**Formation energy and volume per atom calculated for crystals that contain samarium**

This table records the calculated formation energy and volume per atom for 12 crystals that contain samarium. All calculations were done with PBE in VASP.

```json
[
  {"crystal": "Sm2Mn2Pb (P4/mbm)", "formation energy (eV/atom)": -0.002, "volume per atom (Å³)": 23.8},
  {"crystal": "SmAlFe (Amm2)", "formation energy (eV/atom)": -0.226, "volume per atom (Å³)": 18.9},
  {"crystal": "Sm5Co2Ni15Ge8 (Amm2)", "formation energy (eV/atom)": -0.499, "volume per atom (Å³)": 15.2},
  {"crystal": "Sm2InCoNi (Pbam)", "formation energy (eV/atom)": -0.353, "volume per atom (Å³)": 21.2},
  {"crystal": "SmZnSi (P4/nmm)", "formation energy (eV/atom)": -0.489, "volume per atom (Å³)": 21.0},
  {"crystal": "Sm2Cr2Al16Pt7 (Immm)", "formation energy (eV/atom)": -0.718, "volume per atom (Å³)": 17.1},
  {"crystal": "SmGa2Ni3 (P-62m)", "formation energy (eV/atom)": -0.537, "volume per atom (Å³)": 15.4},
  {"crystal": "SmNi3Si2 (P6/mmm)", "formation energy (eV/atom)": -0.671, "volume per atom (Å³)": 14.3},
  {"crystal": "Sm2TiAlO6 (R-3)", "formation energy (eV/atom)": -3.188, "volume per atom (Å³)": 11.4},
  {"crystal": "Sm3Cr4Ge4 (Immm)", "formation energy (eV/atom)": -0.268, "volume per atom (Å³)": 20.2},
  {"crystal": "Sm2Co2Pd (Pmc2_1)", "formation energy (eV/atom)": -0.261, "volume per atom (Å³)": 19.2},
  {"crystal": "Sm2NiPtP2 (Pmc2_1)", "formation energy (eV/atom)": -1.271, "volume per atom (Å³)": 19.0}
]
```

Of the crystals in the table, Sm2Mn2Pb had the highest formation energy, at −0.002 eV/atom, and Sm2TiAlO6 the lowest formation energy, at −3.188 eV/atom. Across the table, the volume per atom was generally larger for crystals whose formation energy was higher. Comparing SmAlFe with SmZnSi went against the tendency: the formation energy of SmAlFe was higher (−0.226 eV/atom against −0.489 eV/atom), yet its volume per atom was smaller (18.9 Å³ against 21.0 Å³). Splitting the table gave a mean formation energy of −1.377 eV/atom for the 3 crystals that contain aluminium and of −0.483 eV/atom for the rest.